The densities of states near the Fermi level in this table were calculated for 10 crystals that contain oxygen with LAK. The calculations were run in VASP. The crystal structures had been relaxed with PBE before these calculations. The mean atomic mass follows from the formula, so it is not a calculated result.

| crystal | DOS within 0.2 eV of the Fermi level (states/eV per atom) | mean atomic mass (u) |
|---|---|---|
| SrNb2PbO6 (P4/mmm) | 0.321 | 57.7 |
| ZrNbPb2O6 (P4/mmm) | 0.377 | 69.5 |
| MgO2 (I4_1/amd) | 1.418 | 18.8 |
| Ba2NbBiO6 (P4/mmm) | 0.107 | 67.3 |
| Ca2TiNbO6 (P4/mmm) | 0.212 | 31.7 |
| TaPb2BiO6 (P4/mmm) | 0.146 | 90.0 |
| HfNbO4 (Cmmm) | 0.411 | 55.9 |
| NbWO4 (Cmmm) | 0.485 | 56.8 |
| MgO2 (fluorite) | 1.105 | 18.8 |
| Y2AlFeO6 (Fm-3m) | 0.425 | 35.7 |

Taken as a whole, the table shows a tendency for the mean atomic mass to be lower in crystals whose density of states near the Fermi level is higher. Not every pair follows the pattern. For NbWO4 and Ca2TiNbO6, the densities of states near the Fermi level are 0.485 states/eV per atom and 0.212 states/eV per atom, so NbWO4 has the higher density of states near the Fermi level, yet the mean atomic masses are 56.8 u and 31.7 u, and the mean atomic mass of NbWO4 is the higher one. Calculations of this kind do not show whether all of these crystals can be made, and some of them exist only on paper.